Crystals that contain indium, calculated mean nearest-neighbour distance, Fermi velocity and density

The table lists the mean nearest-neighbour distance, Fermi velocity and density of 11 crystals that contain indium, calculated with r2SCAN in VASP 6.6.1.

```
crystal     structure  mean nearest-neighbour distance (Å)  mean Fermi velocity (×10⁵ m/s)  density (g/cm³)
InCdGe   half-Heusler                                2.901                             8.7            6.624
In3Cu      Cu3Au type                                3.131                            12.7            7.806
GaInTe2        P4/mmm                                3.033                             7.9            6.532
LiIn2Rh       Heusler                                2.803                             9.5            8.312
In2NiSn       Heusler                                3.025                             6.0            7.934
In2Bi          P6/mmm                                3.224                            10.4            8.369
InCu        CsCl type                                2.807                            10.9            8.700
YInPd    half-Heusler                                2.879                             2.8            7.009
GaInPt   half-Heusler                                2.684                            11.3           10.588
GaInAs2          R-3m                                2.717                             7.7            6.638
InAg             P3m1                                2.905                            10.0            8.748
```

The values show no systematic dependence of the mean nearest-neighbour distance on the density. In2Bi has the largest mean nearest-neighbour distance in the table, 3.224 Å. The smallest value, 2.684 Å, belongs to GaInPt.